For 7 crystals of space group P-3m1 I computed the band gap and effective electron mass using HSE06 as implemented in VASP. The values are collected below. The geometries come from an earlier relaxation with r2SCAN. The column with mean atomic mass is taken from the formula, not from any calculation.

```
crystal,band gap (eV),mean atomic mass (u),electron mass (mₑ)
SrCa2Te3,2.366,91.76,0.34
SrCa2Se3,3.027,67.45,0.38
SrCa2S3,3.406,43.99,0.40
BaHfSb2O8,4.259,57.28,0.44
BaHfAs2O8,5.775,49.47,0.48
BaHfP2O8,6.266,42.15,0.69
BaHfN2O8,5.065,39.32,0.73
```

There is a tendency for the band gap to be larger in crystals whose effective electron mass is larger, but it does not hold for every pair. An exception I find is BaHfN2O8, whose effective electron mass (0.73 mₑ) is larger than that of BaHfAs2O8 (0.48 mₑ) while its band gap (5.065 eV) is smaller than that of BaHfAs2O8 (5.775 eV). Of all entries, BaHfN2O8 comes out with the largest effective electron mass (0.73 mₑ), while SrCa2Te3 has the smallest (0.34 mₑ).